# The defect formation energy and gap between filled and empty levels of point defects in crystals that contain oxygen

We calculated the defect formation energy and gap between filled and empty levels of 9 point defects in crystals that contain oxygen using PBE as implemented in Quantum ESPRESSO 7.5. The table below collects the values.

```
crystal    crystal structure                                                                               defect  defect formation energy (eV)  gap between filled and empty levels (eV)
ZrHfGe2O8                I-4                                                     H interstitial, cell of 25 atoms                          2.48                                      0.00
HfO2                  P2_1/c                                                         Hf vacancy, cell of 23 atoms                         16.29                                      0.00
Li2ZrTeO6                 R3                                                         Zr vacancy, cell of 39 atoms                         15.64                                      0.00
Cu2O                    Cmme  Cu vacancy (site 1 of 2), +2.4% biaxial strain in the (110) plane, cell of 23 atoms                         -0.13                                      0.00
LiTa2AgO6                 R3                                                         Ag vacancy, cell of 39 atoms                          0.34                                      0.00
BaSnO3      cubic perovskite                                                         Ba vacancy, cell of 39 atoms                          8.52                                      0.00
GaInO3                   R-3                                                         Ga vacancy, cell of 39 atoms                          8.97                                      0.00
La3YO6                    Pm                                           La vacancy (site 3 of 3), cell of 29 atoms                         12.06                                      0.29
AlGaO3                   R32                                            O vacancy (site 1 of 2), cell of 39 atoms                          5.96                                      2.29
```

At one end of the range was the Hf vacancy in HfO2, with a defect formation energy of 16.29 eV. At the other was the Cu vacancy in Cu2O, with -0.13 eV. Across these crystals, the gap between filled and empty levels and the defect formation energy appeared to vary independently. The energies given were for neutral defects, measured against the pure elements as the source and sink of atoms.